Below are 6 crystals that contain lead with their mean nearest-neighbour distance, formation energy, density and maximum atomic spin moment, each calculated with PBE using VASP 6.6.1. Volumes from PBE tend to come out slightly larger than measured ones, which makes the densities slightly too low.

| crystal | mean nearest-neighbour distance (Å) | formation energy (eV/atom) | density (g/cm³) | max. spin moment of an atom (μB) |
|---|---|---|---|---|
| Mn6GePb (P4/mmm) | 2.6196 | 0.231 | 9.1 | 2.4 |
| GdMnPb (P6_3/mmc) | 2.9870 | −0.073 | 9.7 | 6.7 |
| V4Ni4Si3Pb (P-43m) | 2.3788 | −0.146 | 6.8 | 1.3 |
| Ce2CdPt2Pb (Cm) | 2.8423 | −0.698 | 11.1 | 0.7 |
| Fe2PbAs2H2O10 (C2/m) | 1.6330 | −1.175 | 5.1 | 3.9 |
| NbFePb2O6 (P4/mmm) | 2.1307 | −1.709 | 8.4 | 3.5 |

Of all entries, GdMnPb has the largest mean nearest-neighbour distance (2.9870 Å) and Fe2PbAs2H2O10 the smallest mean nearest-neighbour distance (1.6330 Å). The table shows a tendency for the mean nearest-neighbour distance to be larger when the density is higher. Ce2CdPt2Pb runs against this trend. Its density is higher than that of GdMnPb (11.1 g/cm³ against 9.7 g/cm³), yet its mean nearest-neighbour distance is smaller (2.8423 Å against 2.9870 Å).